### Lattice parameter b and lattice parameter a of crystals of space group Pc that contain oxygen

This page collects calculated lattice parameter b and lattice parameter a for 17 crystals of space group Pc that contain oxygen. The calculations used r2SCAN in VASP.

```
crystal     b (Å)  a (Å)
ZrTiO4      4.960  4.976
ZnAg2SiO4   5.465  5.469
ScTaO4      5.083  5.037
LuTaO4      5.109  5.178
Li2AlGaO4   5.330  4.951
ZrWO4       5.054  5.054
Sc3InO6     5.527  5.389
ZnAg2SiSO3  5.185  5.798
WMoO6       5.375  7.266
MgZn3O4     5.622  6.119
ScIn3O6     5.589  5.481
TiWO4       4.883  4.918
ZnCdSiGeO6  5.117  5.032
HfVO4       4.911  4.865
Na2MgSiO4   5.482  5.236
Na2ZnSiO4   5.445  5.229
HfWO4       5.043  5.022
```

- Where the lattice parameter b is larger, the lattice parameter a is usually larger too.
- An example against the trend: Li2AlGaO4 has a lattice parameter b of 5.330 Å, ZrWO4 one of 5.054 Å. The lattice parameter a of Li2AlGaO4 is 4.951 Å, which is smaller than 5.054 Å for ZrWO4.
- Sc3InO6 and WMoO6 are another exception. Sc3InO6 has the larger lattice parameter b, with 5.527 Å against 5.375 Å. Yet its lattice parameter a is smaller, with 5.389 Å against 7.266 Å.
- WMoO6 has the largest lattice parameter a here (7.266 Å). HfVO4 has the smallest (4.865 Å).